Comparison of crystals of two elements by mean nearest-neighbour distance, Debye temperature, elastic constant C13 and elastic constant C12

For 16 crystals of two elements, the mean nearest-neighbour distance, Debye temperature, elastic constant C13 and elastic constant C12 given below were calculated with SevenNet-l3i5 in SevenNet 0.13.0.

| crystal | structure | mean nearest-neighbour distance (Å) | elastic Debye temperature (K) | C13 (GPa) | C12 (GPa) |
|---|---|---|---|---|---|
| TiH2 | I4/mmm | 1.9155 | 475.6 | 149.78 | 136.2 |
| CuO | P4_2/mmc | 1.9546 | 293.6 | 118.67 | 70.0 |
| MoN | WC type | 2.1935 | 531.8 | 258.76 | 274.1 |
| Nb2C | CdI2 type | 2.2084 | 436.7 | 154.03 | 116.0 |
| FeSi2 | P4/mmm | 2.3528 | 509.6 | 159.73 | 160.2 |
| Si9Sn | I-4m2 | 2.3992 | 448.9 | 56.04 | 42.5 |
| SiGe | wurtzite | 2.4174 | 376.3 | 39.59 | 49.9 |
| Fe2Re | P6_3/mmc | 2.4334 | 438.7 | 175.13 | 162.2 |
| Ta3S4 | P6_3/m | 2.4776 | 301.2 | 73.51 | 45.0 |
| Co5Pd | P4/mmm | 2.4924 | 391.8 | 154.17 | 33.3 |
| Al5Ru | I4/mcm | 2.5703 | 356.7 | 74.95 | 89.7 |
| NiMo | P4/mmm | 2.6067 | 345.9 | 237.06 | 278.9 |
| CuRh | WC type | 2.6313 | 342.8 | 127.71 | 179.7 |
| IrRu | P-3m1 | 2.6797 | 332.2 | 265.50 | 270.8 |
| GePb | wurtzite | 2.7865 | 81.1 | 31.43 | 30.1 |
| CdTe | wurtzite | 2.8684 | 145.1 | 26.05 | 31.2 |

The Debye temperature ranges from 81.1 K for GePb to 531.8 K for MoN. Ordered by Debye temperature, the crystals fall roughly into the reverse order of mean nearest-neighbour distance. The trend does not hold for Co5Pd relative to CuO. The Debye temperature is higher for Co5Pd (391.8 K) than for CuO (293.6 K), while the mean nearest-neighbour distance is larger for Co5Pd (2.4924 Å) than for CuO (1.9546 Å).